## Calculated density, mean nearest-neighbour distance, bulk modulus and transverse speed of sound for crystals that contain tungsten

Below are the density, mean nearest-neighbour distance, bulk modulus and transverse speed of sound of 6 crystals that contain tungsten. We calculated them with r2SCAN+rVV10, using the unnamed code.

| crystal | density (g/cm³) | mean nearest-neighbour distance (Å) | bulk modulus (GPa) | transverse speed of sound (km/s) |
|---|---|---|---|---|
| WPbSe4 (I4_1/a) | 6.832 | 2.44 | 36 | 1.076 |
| WPbO4 (I4_1/a) | 8.521 | 1.92 | 81 | 1.806 |
| WMo2O9 (Cmmm) | 4.851 | 1.89 | 184 | 4.878 |
| W2MoO9 (Cmmm) | 5.664 | 1.90 | 189 | 4.587 |
| Co3W (Cu3Au type) | 13.331 | 2.51 | 303 | 3.541 |
| WB2 (P6_3/mmc) | 12.506 | 1.93 | 341 | 4.357 |

Here transverse speed of sound and mean nearest-neighbour distance mostly move in opposite directions. A higher transverse speed of sound usually comes with a smaller mean nearest-neighbour distance. Compare Co3W and WPbSe4. Co3W has the higher transverse speed of sound, 3.541 km/s against 1.076 km/s. But its mean nearest-neighbour distance, 2.51 Å, is larger than the 2.44 Å of WPbSe4. The transverse speed of sound ranges from 1.076 km/s for WPbSe4 to 4.878 km/s for WMo2O9.